### Calculated volume per atom and density of crystals that contain boron

The table below lists the volume per atom and density of 15 crystals that contain boron, as calculated with LDA in GPAW. The mean atomic mass given in the table is derived from the composition rather than from the calculations.

```
crystal,structure,mean atomic mass (u),volume per atom (Å³),density (g/cm³)
B3PN2,R32,15.24,12.02,2.105
SiB4,R-3m,14.27,8.88,2.669
K2GaBO4,F-43m,27.84,13.48,3.429
AlBN2,P-4m2,16.45,7.90,3.459
B2SbN,P-6m2,39.35,17.01,3.842
GaCu2BS4,I-42m,41.98,15.60,4.469
Al2InB3N6,P31m,23.77,8.67,4.553
Sc3SnB,Pm-3m,52.88,18.84,4.662
Al2B2Sb3P,P-6m2,58.98,19.83,4.939
BSb,P-6m2,66.28,21.65,5.083
Al2In4B2Sb3As5,C2,79.67,23.93,5.529
CeBC,I4mm,54.31,14.99,6.018
RuB4,Pnnm,28.86,7.91,6.062
CuBTe2,I-42d,82.39,20.40,6.706
Pt4B3,C2/c,116.11,11.51,16.755
```

The extremes of the volume per atom in this set are Al2In4B2Sb3As5, at 23.93 Å³, and AlBN2, at 7.90 Å³, the former being the largest and the latter the smallest. As a rule, those crystals whose volume per atom is larger also have a mean atomic mass that is higher. An exception is Sc3SnB compared with Pt4B3. Its volume per atom is larger: 18.84 Å³ versus 11.51 Å³. Its mean atomic mass is lower: 52.88 u versus 116.11 u. A further counterexample is provided by B3PN2 and RuB4. Although the volume per atom of B3PN2 is larger (12.02 Å³ against 7.91 Å³), its mean atomic mass is lower, at 15.24 u as opposed to 28.86 u for RuB4. The 4 crystals that contain antimony have a mean volume per atom of 20.61 Å³, compared with 12.75 Å³ for the others.

Volumes calculated with LDA tend to be slightly smaller than measured ones, so the densities are slightly too high.